## Volume per atom, band gap and formation energy of crystals that contain rubidium

We calculated the volume per atom, band gap and formation energy of 14 crystals that contain rubidium with SCAN in VASP 6.6.1. The results are collected in the table below. The mean atomic mass in the table is not a result of the calculations. It follows directly from the chemical formula.

| crystal | structure | volume per atom (Å³) | mean atomic mass (u) | band gap (eV) | formation energy (eV/atom) |
|---|---|---|---|---|---|
| Rb2PtF6 | P-3m1 | 15.91 | 53.3 | 3.31 | -2.42 |
| Cs3RbF4 | Im-3m | 22.70 | 70.0 | 6.93 | -2.81 |
| RbLiSe | P4/nmm | 26.39 | 57.1 | 2.95 | -1.38 |
| Rb2TiCl6 | Fm-3m | 27.29 | 47.9 | 2.45 | -2.12 |
| Rb2SnCl6 | Fm-3m | 28.74 | 55.8 | 3.01 | -1.74 |
| Rb2ZrCl6 | Fm-3m | 29.01 | 52.8 | 4.02 | -2.28 |
| Rb2PbCl6 | Fm-3m | 29.51 | 65.6 | 1.35 | -1.54 |
| RbLuAsI | R3m | 33.74 | 115.6 | 2.47 | -1.36 |
| Cs3RbCl4 | Im-3m | 33.96 | 78.2 | 5.73 | -2.23 |
| Rb2PbPBr | Cmmm | 38.52 | 97.8 | 0.00 | -0.71 |
| Cs3RbBr4 | Im-3m | 38.84 | 100.5 | 4.92 | -2.09 |
| Rb3Bi | Fm-3m | 45.14 | 116.3 | 0.44 | -0.41 |
| Cs3RbI4 | Im-3m | 47.31 | 124.0 | 4.14 | -1.86 |
| Rb3Sr | Cu3Au type | 80.86 | 86.0 | 0.00 | 0.13 |

The highest formation energy in the table belongs to Rb3Sr (0.13 eV/atom), and the lowest to Cs3RbF4 (-2.81 eV/atom). The band gap and the formation energy tend to move in opposite directions: a larger band gap usually goes with a lower formation energy. Rb2SnCl6 and Rb2TiCl6 do not follow this tendency. Rb2SnCl6 has the larger band gap (3.01 eV against 2.45 eV), but its formation energy is higher (-1.74 eV/atom against -2.12 eV/atom). Averaged over the 4 crystals that contain caesium, the formation energy is -2.25 eV/atom. Averaged over the rest, it is -1.38 eV/atom. The series Cs3RbF4 -2.81 eV/atom, Cs3RbCl4 -2.23 eV/atom, Cs3RbBr4 -2.09 eV/atom, Cs3RbI4 -1.86 eV/atom differs in one element only, which moves down a group of the periodic table. Along the series the formation energy increases at every step.